The following table holds the maximum gap near the Fermi level and distance to the site's neighbours of 11 point defects in crystals that contain germanium. All values come from calculations with r2SCAN in VASP 6.6.1.

```
crystal     crystal structure                             defect  max. gap near the Fermi level (eV)  mean distance to neighbours (Å)
GeSb2Te2S2                  –                      25% Sn, sheet                                0.62                            2.695
GeO2                   rutile         Cl-doped, cell of 24 atoms                                1.44                            2.275
GeC                       R3m         In-doped, cell of 30 atoms                                1.99                            2.171
SiGe3                     R3m          P-doped, cell of 28 atoms                                0.55                            2.377
GeSb2Te4                    –                      25% Pb, sheet                                0.81                            3.220
MgGeN2                   R-3m         In-doped, cell of 28 atoms                                2.36                            2.253
Si7Ge                     R3m         Al-doped, cell of 32 atoms                                0.45                            2.420
GeSnSe3S                    –                    16.7% Al, sheet                                0.51                            2.558
HfTi2GeO8                  P3                            12.5% N                                2.70                            1.958
InGeSbTe4                   –  Zn-doped, sheet, cell of 28 atoms                                0.55                            3.248
Ba2ZnGe2O7            P-42_1m         Al-doped, cell of 24 atoms                                3.60                            1.757
```

Sorting by distance to the site's neighbours, we find that the maximum gap near the Fermi level mostly falls as the distance to the site's neighbours rises. A comparison of GeSb2Te4 with 25% Pb and Al-doped Si7Ge runs against this tendency. GeSb2Te4 with 25% Pb has the larger distance to the site's neighbours of the two (3.220 Å against 2.420 Å), while its maximum gap near the Fermi level (0.81 eV) is larger than that of Al-doped Si7Ge (0.45 eV). Grouping the 3 crystals that contain tellurium gives a mean distance to the site's neighbours of 3.054 Å. Outside this group the mean is 2.221 Å.